Here 8 crystals of four elements appear with their volume per atom, density and band gap, each computed with r2SCAN+D3(BJ) using GPAW.

| crystal | structure | volume per atom (Å³) | density (g/cm³) | band gap (eV) |
|---|---|---|---|---|
| Al2GaInN4 | P-42m | 11.802 | 5.2 | 2.4 |
| InB3PN3 | Pmm2 | 12.310 | 3.7 | 0.4 |
| NbW3Se3S5 | P3m1 | 19.180 | 7.5 | 0.0 |
| WSnSe2S2 | P3m1 | 21.366 | 6.8 | 0.0 |
| AlGaSeS | P3m1 | 23.208 | 3.7 | 1.6 |
| GeSn3Se4S4 | P-3m1 | 23.622 | 5.1 | 0.4 |
| Ga8TeSe6S | Cm | 24.849 | 5.0 | 1.3 |
| GaIn3Sb2P2 | Amm2 | 28.192 | 5.3 | 0.0 |

- The table shows a tendency for the band gap to decrease as the density increases.
- Al2GaInN4 and InB3PN3 go against this tendency: Al2GaInN4 has the higher density (5.2 g/cm³ against 3.7 g/cm³), yet its band gap is larger (2.4 eV against 0.4 eV).
- Compare Al2GaInN4 and GaIn3Sb2P2: similar densities (5.2 g/cm³, 5.3 g/cm³), clearly different band gaps (2.4 eV, 0.0 eV).